# Crystals that contain cadmium: Poisson's ratio and shear modulus

The following values of Poisson's ratio and shear modulus were obtained by calculation for 17 crystals that contain cadmium. All calculations used PBEsol as implemented in the unnamed plane-wave code.

```
crystal,Poisson's ratio,shear modulus (GPa)
MgZn2Cd3O6 (P31m),0.39,25.8
CdAg2GeSe4 (I-42m),0.38,14.9
CdCu2SiSeO3 (Cm),0.38,28.5
Cd5HgSeS5 (P31m),0.37,16.7
GaCd2AgS4 (I-42m),0.37,19.6
Ti2ZnCdO6 (R3),0.36,53.1
Ga2CdO4 (I-4),0.35,26.5
ZnCd3O4 (Pm-3m),0.35,51.1
Th8CdCu3 (P422),0.32,32.0
ZnCdTe2 (Cm),0.32,18.3
Zn5Cd2Te6S (R3m),0.32,19.8
Cd4S3O (Pm-3m),0.31,39.2
AlCdBiTe (R3m),0.31,18.2
AlGa2Cd3Bi3Te3 (Cm),0.31,18.1
Cd2Sn2AsP3 (C2),0.30,28.5
Al2CdTe4 (P-42m),0.29,16.5
CdP2 (I4_122),0.28,28.1
```

- Among these crystals the shear modulus is highest for Ti2ZnCdO6 (53.1 GPa) and lowest for CdAg2GeSe4 (14.9 GPa).
- In this table the shear modulus and the Poisson's ratio show no clear relation.
- The 6 crystals that contain oxygen have a mean shear modulus of 37.4 GPa. The others have a mean of 21.0 GPa.